I ran LDA calculations in GPAW for 12 crystals of space group R3m, and the table collects the resulting mean nearest-neighbour distance and band gap.

```
crystal   mean nearest-neighbour distance (Å)  band gap (eV)
ScGaO3                                 2.0031          2.232
TiSi4C5                                1.8892          1.094
AlGaO3                                 1.8771          3.059
SiGe9                                  2.4204          0.195
GaBSbAs                                2.2042          0.551
Bi2Te2Se                               2.9925          0.220
BeGeAs2                                2.2757          0.000
Si2GeN4                                1.8390          2.529
Al2O3                                  1.8567          4.264
Pt4Si3Ge                               2.4818          0.000
Ge3C                                   2.1064          0.000
Cu2AsBr                                2.3022          0.000
```

The mean nearest-neighbour distance is almost identical for TiSi4C5 (1.8892 Å) and AlGaO3 (1.8771 Å), while the band gap is quite different: 1.094 eV against 3.059 eV. If you compare mean nearest-neighbour distances and band gaps, the crystals with the larger mean nearest-neighbour distances mostly have the smaller band gaps.

An example that does not fit is Bi2Te2Se against BeGeAs2: 2.9925 Å against 2.2757 Å in mean nearest-neighbour distance, but 0.220 eV against 0.000 eV in band gap, so the band gap of Bi2Te2Se is larger. A similar case is SiGe9 against Ge3C. The mean nearest-neighbour distance of SiGe9 is larger (2.4204 Å versus 2.1064 Å), but its band gap of 0.195 eV is larger than the 0.000 eV of Ge3C. Among the crystals, 3 contain oxygen. Their average band gap is 3.185 eV, against 0.510 eV for the rest of the table.